# Calculated minimum direct gaps of crystals of three elements

Listed are 14 crystals of three elements and their minimum direct gaps. The calculations used RPBE and were carried out in SIESTA. Relaxation of the structures was done earlier, using PBEsol. The mean atomic mass comes from the formula alone, not from the calculations.

| crystal | structure | mean atomic mass (u) | minimum direct gap (eV) |
|---|---|---|---|
| Cd5HgS6 | P3m1 | 80 | 1.110 |
| Ta2Sn2O7 | Fd-3m | 65 | 1.589 |
| TaCuO3 | R-3c | 58 | 0.864 |
| PbSO3 | P2_1/m | 57 | 3.424 |
| ZnCdO2 | P3m1 | 52 | 0.244 |
| LuAlO3 | P-3m1 | 50 | 3.220 |
| HfTiO4 | P2_1/c | 48 | 2.171 |
| AgPS3 | C2/m | 47 | 1.643 |
| WMoO6 | P4/n | 47 | 0.807 |
| Al3As2P | I-4m2 | 44 | 1.928 |
| MgZn3S4 | P3m1 | 44 | 2.845 |
| Sc2ZnS4 | spinel | 41 | 0.603 |
| Mn2SO | P-4m2 | 39 | 1.087 |
| Si3CO8 | C2 | 19 | 6.123 |

The minimum direct gap is largest for Si3CO8, at 6.123 eV, and smallest for ZnCdO2, at 0.244 eV. Knowing the minimum direct gap of a crystal here says little about its mean atomic mass.